### Point defects in crystals that contain cadmium: defect formation energy, maximum shift of a host atom and outward shift of the neighbours

The table below lists defect formation energy, maximum shift of a host atom and outward shift of the neighbours for 13 point defects in crystals that contain cadmium. All values were calculated with PET-MAD-S 1.6 in UPET 0.3.1.

```json
[
  {"crystal": "Na2CdPb", "crystal structure": "F-43m", "defect": "Cd vacancy, cell of 31 atoms", "defect formation energy (eV)": 0.546, "max. shift of a host atom (Å)": 0.36, "mean outward shift of neighbours (Å)": -0.2},
  {"crystal": "CdHgSeS", "crystal structure": "R3m", "defect": "Se vacancy, cell of 27 atoms", "defect formation energy (eV)": 1.392, "max. shift of a host atom (Å)": 0.76, "mean outward shift of neighbours (Å)": -0.4},
  {"crystal": "Cd2TeSe", "crystal structure": "C222", "defect": "Cd-on-Te antisite, −3.6% biaxial strain in the (110) plane, cell of 32 atoms", "defect formation energy (eV)": 2.681, "max. shift of a host atom (Å)": 0.94, "mean outward shift of neighbours (Å)": -0.2},
  {"crystal": "Cd2TeS", "crystal structure": "P3m1", "defect": "Cd vacancy (next to 3 S and 1 Te), cell of 35 atoms", "defect formation energy (eV)": 2.617, "max. shift of a host atom (Å)": 0.28, "mean outward shift of neighbours (Å)": 0.0},
  {"crystal": "CdPb3Te2Se2", "crystal structure": "R-3m", "defect": "Te-on-Se antisite, cell of 32 atoms", "defect formation energy (eV)": 0.415, "max. shift of a host atom (Å)": 0.13, "mean outward shift of neighbours (Å)": 0.1},
  {"crystal": "CdSnSb2", "crystal structure": "P3m1", "defect": "Sb-on-Sn antisite, cell of 36 atoms", "defect formation energy (eV)": 0.712, "max. shift of a host atom (Å)": 0.05, "mean outward shift of neighbours (Å)": 0.0},
  {"crystal": "Sc6InCd", "crystal structure": "P-6m2", "defect": "Cd-on-Sc antisite (site 2 of 2), cell of 24 atoms", "defect formation energy (eV)": -0.109, "max. shift of a host atom (Å)": 0.08, "mean outward shift of neighbours (Å)": 0.0},
  {"crystal": "Li3Cd", "crystal structure": "Fm-3m", "defect": "Cd-on-Li antisite (next to 8 Li), cell of 32 atoms", "defect formation energy (eV)": 0.454, "max. shift of a host atom (Å)": 0.02, "mean outward shift of neighbours (Å)": 0.0},
  {"crystal": "CdTe", "crystal structure": "zinc blende", "defect": "Te vacancy, cell of 31 atoms", "defect formation energy (eV)": 2.903, "max. shift of a host atom (Å)": 0.91, "mean outward shift of neighbours (Å)": -0.1},
  {"crystal": "Cd2SeS", "crystal structure": "P-4m2", "defect": "S-on-Se antisite, cell of 32 atoms", "defect formation energy (eV)": -0.129, "max. shift of a host atom (Å)": 0.08, "mean outward shift of neighbours (Å)": -0.1},
  {"crystal": "Na2CdSn", "crystal structure": "P6_3/mmc", "defect": "Cd-on-Sn antisite, cell of 32 atoms", "defect formation energy (eV)": 0.998, "max. shift of a host atom (Å)": 0.04, "mean outward shift of neighbours (Å)": 0.0},
  {"crystal": "CdPb3Se3S", "crystal structure": "R3m", "defect": "Pb-on-Cd antisite, cell of 32 atoms", "defect formation energy (eV)": 0.109, "max. shift of a host atom (Å)": 0.14, "mean outward shift of neighbours (Å)": 0.1},
  {"crystal": "ZnCdTeSe", "crystal structure": "P3m1", "defect": "Te vacancy, cell of 35 atoms", "defect formation energy (eV)": 3.341, "max. shift of a host atom (Å)": 1.12, "mean outward shift of neighbours (Å)": -0.1}
]
```

Crystals with a larger maximum shift of a host atom mostly have a higher defect formation energy as well. It is a tendency, not a strict rule. The Pb-on-Cd antisite in CdPb3Se3S is one case that doesn't fit. Its maximum shift of a host atom of 0.14 Å is larger than the 0.04 Å of the Cd-on-Sn antisite in Na2CdSn. Its defect formation energy of 0.109 eV is lower than the 0.998 eV of the Cd-on-Sn antisite in Na2CdSn. The mean maximum shift of a host atom is 0.68 Å for the 5 crystals that contain tellurium. It is 0.19 Å for all others.

All defects here are neutral, and the energies assume atoms are exchanged with the pure elements.